## Estimated Vickers hardness and elastic constant C33 of crystals that contain antimony

The table gives calculated estimated Vickers hardness and elastic constant C33 for 13 crystals that contain antimony. The calculations were done in Quantum ESPRESSO at the PBEsol level.

| crystal | structure | estimated Vickers hardness (GPa) | C33 (GPa) |
|---|---|---|---|
| InSb | wurtzite | 3.0 | 84 |
| AlGaIn2Sb4 | P3m1 | 3.5 | 97 |
| In4SbAs2P | P-42m | 3.7 | 76 |
| AlInSbP | P3m1 | 3.9 | 120 |
| Ga3InSb4 | P-4m2 | 3.9 | 73 |
| Ga2InSb2P | I-4m2 | 4.2 | 85 |
| GaSb | wurtzite | 4.6 | 110 |
| Al2GaSb2As | I-4m2 | 5.0 | 87 |
| AlGaSbAs | R3m | 5.0 | 120 |
| AlGa2SbAs2 | I-4m2 | 5.6 | 96 |
| AlGa2SbP2 | P3m1 | 5.9 | 142 |
| Al2BSb2As | I-4m2 | 6.1 | 123 |
| Ga2BSbAs2 | I-4m2 | 6.4 | 130 |

Ga2BSbAs2 comes out with the highest estimated Vickers hardness in the table, 6.4 GPa, while InSb has the lowest, 3.0 GPa. When we compare the estimated Vickers hardness with the elastic constant C33, we see that a higher estimated Vickers hardness usually comes with a higher elastic constant C33.

Al2GaSb2As and AlInSbP depart from this pattern. The estimated Vickers hardness is higher for Al2GaSb2As (5.0 GPa) than for AlInSbP (3.9 GPa), yet the elastic constant C33 of Al2GaSb2As, at 87 GPa, is lower than the 120 GPa found for AlInSbP. We split the table into the 6 crystals that contain indium and the others. The mean estimated Vickers hardness is 3.7 GPa for the first group and 5.5 GPa for the second. Whether all of these crystals can be made is not something these calculations answer, and a few exist only on paper.